Table of band gaps for crystals of space group P3m1 that contain sulfur

We computed the band gaps of 9 crystals of space group P3m1 that contain sulfur with PBE in FLEUR MaX-R8.1. The values are listed below. The mean atomic mass in the table is not a result of the calculations. It follows directly from the chemical formula.

```
crystal     mean atomic mass (u)  band gap (eV)
Hg2SeS                       128          0.000
MgHg3Te2S2                   118          0.000
CdPbS2                        96          1.258
Cd4TeSeS2                     90          0.000
Cd2SeS                        84          0.675
Ba2SO                         81          2.309
Zn2TeS                        73          0.239
LaInS3                        70          1.378
Zn2SeS                        60          1.389
```

- The series Zn2SeS 1.389 eV, Cd2SeS 0.675 eV, Hg2SeS 0.000 eV differs in a single element, taken from successive rows of one group, and the band gap drops steadily along it.
- In most cases, a larger band gap goes together with a lower mean atomic mass.
- CdPbS2 is an exception to this trend: its band gap is larger than that of Zn2TeS (1.258 eV against 0.239 eV), yet its mean atomic mass is higher (96 u against 73 u).
- The tendency is broken again by Ba2SO and LaInS3. For Ba2SO we find a larger band gap than for LaInS3, namely 2.309 eV against 1.378 eV, and yet a mean atomic mass of 81 u, which is higher than the 70 u found for LaInS3.
- For the 3 crystals that contain tellurium, the mean band gap comes to 0.080 eV. The other crystals give a mean of 1.168 eV.

Calculated with PBE, band gaps usually come out smaller than in measurement.